The table lists the degree of spin polarisation near the Fermi level and density of states near the Fermi level of 12 crystals that contain tin, calculated with r2SCAN in VASP. The crystal structures were relaxed beforehand with PBE. The mean atomic mass is given by the composition alone and requires no calculation of the crystal.

| crystal | structure | degree of spin polarisation (%) | mean atomic mass (u) | DOS within 0.2 eV of the Fermi level (states/eV per atom) |
|---|---|---|---|---|
| La2CoSnO6 | Fm-3m | 100.00 | 55.15 | 0.60 |
| ScMn5Sn2C2 | I4/mmm | 29.50 | 58.11 | 0.47 |
| AlCoRuSn | P4mm | 22.44 | 76.42 | 0.29 |
| Mn3Ni3Sn2 | Pm | 9.36 | 72.29 | 0.51 |
| ScFe5Sn2C2 | I4/mmm | 45.31 | 58.56 | 0.65 |
| CoNi3Ag2Sn2 | Pm | 24.67 | 86.02 | 0.56 |
| Cr3Fe3Sn2 | P-6m2 | 5.66 | 70.12 | 0.47 |
| MnAlNiSn | F-43m | 11.58 | 64.83 | 0.43 |
| ZnCuSn2O6 | R3 | 99.92 | 46.23 | 0.46 |
| Co3SnC | Pm-3m | 40.52 | 61.50 | 0.38 |
| TiSiSnC | Pmm2 | 33.58 | 51.67 | 0.41 |
| In2CuSnO6 | P-6m2 | 54.11 | 50.79 | 0.09 |

La2CoSnO6 shows the highest degree of spin polarisation near the Fermi level in the table (100.00 %), while Cr3Fe3Sn2 shows the lowest degree of spin polarisation near the Fermi level (5.66 %). As the degree of spin polarisation near the Fermi level increases, the mean atomic mass tends to decrease. CoNi3Ag2Sn2 has a higher degree of spin polarisation near the Fermi level than Cr3Fe3Sn2 (24.67 % against 5.66 %), yet its mean atomic mass is higher, at 86.02 u against 70.12 u. The 3 crystals that contain oxygen have a mean degree of spin polarisation near the Fermi level of 84.68 %. For the others, the mean is 24.74 %.